**Table of surface energy, mean nearest-neighbour distance and ionisation energy for films with (110) faces**

All values in the table below are results of calculations with PBEsol in Quantum ESPRESSO. They give the surface energy, mean nearest-neighbour distance and ionisation energy of 16 films with (110) faces.

<table>
<tr><th>crystal</th><th>crystal structure</th><th>film</th><th>surface energy (J/m²)</th><th>mean nearest-neighbour distance (Å)</th><th>ionisation energy (eV)</th></tr>
<tr><td>SnSiO4(110)</td><td>C222_1</td><td>5.1 Å</td><td>0.38</td><td>1.70</td><td>8.3</td></tr>
<tr><td>Zn2GeO4(110)</td><td>I-42d</td><td>5.0 Å</td><td>0.79</td><td>1.80</td><td>7.9</td></tr>
<tr><td>CsRbNiF6(110)</td><td>F-43m</td><td>9.2 Å</td><td>0.16</td><td>2.05</td><td>7.5</td></tr>
<tr><td>Mg2P2O7(110)</td><td>C2/m</td><td>5.0 Å</td><td>0.64</td><td>1.63</td><td>7.3</td></tr>
<tr><td>LiCl(110)</td><td>rock salt</td><td>7.2 Å</td><td>0.35</td><td>2.36</td><td>6.8</td></tr>
<tr><td>GaN(110)</td><td>zinc blende</td><td>9.5 Å</td><td>1.95</td><td>1.90</td><td>5.8</td></tr>
<tr><td>PtSnS4(110)</td><td>Imma</td><td>10.2 Å</td><td>0.61</td><td>2.37</td><td>5.8</td></tr>
<tr><td>CdO(110)</td><td>zinc blende</td><td>10.8 Å</td><td>0.81</td><td>2.15</td><td>5.8</td></tr>
<tr><td>LiInO2(110)</td><td>I4_1/amd</td><td>6.1 Å</td><td>1.42</td><td>1.94</td><td>5.5</td></tr>
<tr><td>Ga2InAs3(110)</td><td>Cmc2_1</td><td>4.0 Å</td><td>0.48</td><td>2.43</td><td>5.5</td></tr>
<tr><td>BeTe(110)</td><td>zinc blende</td><td>7.9 Å</td><td>0.53</td><td>2.38</td><td>5.3</td></tr>
<tr><td>InCuSe2(110)</td><td>I-42d</td><td>6.1 Å</td><td>0.39</td><td>2.40</td><td>5.2</td></tr>
<tr><td>MgS(110)</td><td>rock salt</td><td>11.0 Å</td><td>1.01</td><td>2.49</td><td>5.1</td></tr>
<tr><td>PbS(110)</td><td>rock salt</td><td>12.5 Å</td><td>0.42</td><td>2.76</td><td>4.6</td></tr>
<tr><td>Mg3BN3(110)</td><td>P4/mmm</td><td>6.5 Å</td><td>0.80</td><td>1.75</td><td>3.9</td></tr>
<tr><td>BaS(110)</td><td>rock salt</td><td>15.7 Å</td><td>0.72</td><td>3.09</td><td>3.8</td></tr>
</table>

With respect to the ionisation energy, the extremes are SnSiO4(110) at 8.3 eV and BaS(110) at 3.8 eV. Crystals with a larger mean nearest-neighbour distance tend to have a lower ionisation energy. A counterexample is provided by PtSnS4(110) and Mg3BN3(110). The mean nearest-neighbour distance is 2.37 Å for PtSnS4(110) and 1.75 Å for Mg3BN3(110), so that of PtSnS4(110) is larger. The ionisation energy is 5.8 eV for PtSnS4(110) and 3.9 eV for Mg3BN3(110), so that of PtSnS4(110) is higher. The mean ionisation energy is 7.0 eV over the 5 crystals that contain oxygen and 5.4 eV over the remaining ones.